Crystals of four elements and their calculated band gaps

VASP 6.6.1 calculations at the M05-2X level were carried out for 11 crystals of four elements, and the resulting band gaps are tabulated below. Structural relaxation was carried out in advance with PBEsol. The mean atomic mass is not a result of the calculations but follows directly from the formula.

| crystal | mean atomic mass (u) | band gap (eV) |
|---|---|---|
| CaGaInTe4 (I-4) | 105 | 3.50 |
| MnGaInTe4 (I-4) | 107 | 3.69 |
| GaInHgTe4 (I-4) | 128 | 3.75 |
| MgGaInTe4 (I-4) | 103 | 4.28 |
| BiCN2F (Cmcm) | 54 | 5.00 |
| Cs2InAgCl6 (Fm-3m) | 70 | 5.29 |
| Cs2AgBiCl6 (Fm-3m) | 80 | 5.46 |
| ScCN2F (Cmcm) | 21 | 6.05 |
| NdCN2F (Cmcm) | 41 | 6.41 |
| LaCN2F (Cmcm) | 40 | 6.65 |
| GdCN2F (Cmcm) | 43 | 6.66 |

Among the crystals listed, GdCN2F has the largest band gap, at 6.66 eV, and CaGaInTe4 the smallest, at 3.50 eV. Crystals with a larger band gap tend to have a lower mean atomic mass. An exception is formed by GdCN2F and ScCN2F: the band gap of GdCN2F (6.66 eV) is larger than that of ScCN2F (6.05 eV), yet its mean atomic mass (43 u) is higher than that of ScCN2F (21 u). Averaged over the 4 crystals that contain tellurium, the band gap is 3.81 eV. For the other crystals the average is 5.93 eV.